**Calculated formation energy, density of states near the Fermi level and volume per atom of crystals of space group P6/mmm**

This report covers 8 crystals of space group P6/mmm. Their formation energy, density of states near the Fermi level and volume per atom were obtained from r2SCAN+rVV10 calculations carried out in the unnamed code and are given in the following table. Unlike the other columns, the mean atomic mass was not calculated but derived from the formula.

\begin{tabular}{lrrrr}
\hline
crystal & formation energy (eV/atom) & DOS within 0.2 eV of the Fermi level (states/eV per atom) & volume per atom (Å³) & mean atomic mass (u) \\
\hline
NiC6 & 0.3131 & 0.057 & 8.2 & 18.7 \\
CuC6 & 0.3922 & 0.225 & 8.7 & 19.4 \\
MgB2 & -0.1862 & 0.218 & 9.5 & 15.3 \\
YZn3C2 & 0.5582 & 0.388 & 12.7 & 51.5 \\
AgC6 & 0.2814 & 0.126 & 13.1 & 25.7 \\
LaIr3Si2 & -0.9953 & 0.291 & 16.7 & 128.6 \\
LaIr3Ge2 & -0.7188 & 0.304 & 17.5 & 143.5 \\
LaIr3Pb2 & -0.0500 & 0.500 & 21.0 & 188.3 \\
\hline
\end{tabular}

Of the crystals in the table, LaIr3Pb2 has the highest density of states near the Fermi level, at 0.500 states/eV per atom, and NiC6 the lowest, at 0.057 states/eV per atom. On the whole, density of states near the Fermi level and mean atomic mass move in the same direction across the table, although individual crystals depart from this. The comparison of CuC6 with AgC6 runs against this tendency. Although the density of states near the Fermi level of CuC6 is higher, at 0.225 states/eV per atom compared with 0.126 states/eV per atom, its mean atomic mass of 19.4 u is lower than the 25.7 u of AgC6. The 3 crystals that contain lanthanum have a mean density of states near the Fermi level of 0.365 states/eV per atom, compared with 0.203 states/eV per atom for the others.